The table below gives the volume per atom and density of 9 elemental crystals, as calculated with WC in GPAW.

```
crystal  structure  volume per atom (Å³)  density (g/cm³)
Si            Ia-3                18.066             2.58
Sb          P4/mmm                28.691             7.05
Ge           Pm-3m                19.140             6.30
In          I4/mmm                25.528             7.47
Ti             bcc                16.474             4.82
Sn            Imma                26.808             7.35
Sb        I4_1/amd                28.116             7.19
Ti             hcp                16.709             4.76
Bi            R-3m                34.431            10.08
```

A tendency can be seen for the density to be higher where the volume per atom is larger. Against this tendency, Sb (P4/mmm) has a larger volume per atom than In (28.691 Å³ against 25.528 Å³) and still a lower density (7.05 g/cm³ against 7.47 g/cm³).

Likewise, Si does not follow the tendency when set beside Ti (bcc). At 18.066 Å³, its volume per atom is larger than the 16.474 Å³ of Ti (bcc), while its density (2.58 g/cm³) is lower than that of Ti (bcc) (4.82 g/cm³). The mean atomic mass, taken in u, divided by the volume per atom, taken in Å³, gives the density once it is multiplied by 1.6605, which yields g/cm³.